# Crystals of two elements: Fermi velocity and density of states near the Fermi level

The table lists the Fermi velocity and density of states near the Fermi level of 6 crystals of two elements, calculated with LDA (VWN)+SOC in FLEUR. Before these calculations, the structures were relaxed with a different method, PBE+D3(BJ). Mean atomic masses are given for reference. They follow from the chemical formulas and are not results of the calculations.

| crystal | structure | mean Fermi velocity (×10⁵ m/s) | DOS within 0.2 eV of the Fermi level (states/eV per atom) | mean atomic mass (u) |
|---|---|---|---|---|
| TiSe2 | CdI2 type | 4.14 | 0.33 | 68.60 |
| TaTe2 | R-3m | 4.62 | 0.68 | 145.38 |
| HfTe2 | CdI2 type | 5.07 | 0.32 | 144.56 |
| TaSe2 | R-3m | 5.08 | 0.55 | 112.96 |
| TaS2 | R-3m | 5.22 | 0.50 | 81.69 |
| PtTe | R-3m | 7.67 | 0.49 | 161.34 |

- In this table, the density of states near the Fermi level and the mean atomic mass show no clear relation to each other.
- The series TaS2 0.50 states/eV per atom, TaSe2 0.55 states/eV per atom, TaTe2 0.68 states/eV per atom differs only in one element, taken from successive rows of the same group. The density of states near the Fermi level rises with each step.
- The density of states near the Fermi level ranges from 0.32 states/eV per atom for HfTe2 to 0.68 states/eV per atom for TaTe2.
- Grouping the table shows a mean density of states near the Fermi level of 0.58 states/eV per atom among the 3 crystals that contain tantalum and of 0.38 states/eV per atom among the remainder.